We calculated the substitution energy, change in volume per atom and distance to the site's neighbours of 18 gallium-doped crystals with HSE06, using the unnamed code. The results are collected in the table.

| crystal | crystal structure | defect | substitution energy (eV) | change in volume (%) | mean distance to neighbours (Å) |
|---|---|---|---|---|---|
| BN | wurtzite | Ga-doped, cell of 72 atoms | 4.84 | 2.333 | 1.79 |
| VB2 | P6/mmm | Ga-doped, cell of 24 atoms | 4.65 | 5.908 | 1.93 |
| TaC | rock salt | Ga-doped, cell of 54 atoms | 3.81 | −0.167 | 2.21 |
| ZrB2 | P6/mmm | Ga-doped, cell of 24 atoms | 2.92 | 4.462 | 2.01 |
| MgSe | wurtzite | Ga-doped, cell of 48 atoms | 2.68 | 0.365 | 2.63 |
| AlPt | P2_13 | Ga-doped, cell of 32 atoms | 2.65 | 1.009 | 2.74 |
| CoSi2 | fluorite | Ga-doped, cell of 24 atoms | 1.91 | 3.420 | 2.49 |
| AlPt3 | I4/mcm | Ga-doped, cell of 32 atoms | 0.99 | 0.202 | 2.76 |
| CaRu4Sn6 | I-42m | Ga-doped, cell of 33 atoms | 0.59 | −0.523 | 2.65 |
| Al5Mo | R-3c | Ga-doped, cell of 48 atoms | 0.31 | 0.054 | 2.79 |
| AlCu | C2/m | Ga-doped, cell of 30 atoms | 0.20 | 0.109 | 2.74 |
| In2Pt | antifluorite | Ga-doped, cell of 24 atoms | 0.12 | −1.167 | 2.69 |
| MnAl12 | Im-3 | Ga-doped, cell of 26 atoms | 0.07 | 0.005 | 2.78 |
| La4InTe3 | I4/mmm | Ga-doped, cell of 32 atoms | −0.20 | −0.724 | 3.15 |
| InRh | CsCl type | Ga-doped, cell of 32 atoms | −0.23 | −1.032 | 2.69 |
| TaGe2 | P6_222 | Ga-doped, cell of 27 atoms | −0.26 | −0.083 | 2.78 |
| InPt7 | Fm-3m | Ga-doped, cell of 64 atoms | −0.26 | −0.458 | 2.76 |
| InBiO3 | R3c | Ga-doped, cell of 40 atoms | −0.50 | −1.721 | 2.06 |

There was a general trend in the table for the change in volume per atom to be larger when the substitution energy was higher. The trend did not hold for Ga-doped TaC and Ga-doped AlPt3: Ga-doped TaC had the higher substitution energy (3.81 eV, against 0.99 eV for Ga-doped AlPt3), but its change in volume per atom, −0.167 %, was smaller than that of Ga-doped AlPt3, 0.202 %.

Defect energies are for neutral defects, with atoms exchanged with the pure elements.